## Calculated band gap and bulk modulus of crystals of three elements

For 7 crystals of three elements, the band gap and bulk modulus were calculated with PBEsol+SOC using the unnamed plane-wave code, and the results are given in the following table. The column of mean atomic mass followed from the formula alone and was not part of the calculated results.

```
crystal	band gap (eV)	mean atomic mass (u)	bulk modulus (GPa)
PbTiO3	1.53	61	190
LaAlO3	3.38	43	208
CsHgCl3	0.00	88	35
BaLiF3	6.57	40	78
CsPbI3	0.06	144	17
CsSnI3	0.22	126	18
TlCdF3	3.49	75	67
```

A lower bulk modulus was usually found in the crystals whose mean atomic mass was higher. This tendency did not hold for PbTiO3 and BaLiF3. Although PbTiO3 had the higher mean atomic mass (61 u against 40 u), its bulk modulus of 190 GPa was higher than the 78 GPa of BaLiF3. Splitting the table gave a mean bulk modulus of 23 GPa for the 3 crystals that contain caesium and of 136 GPa for the others.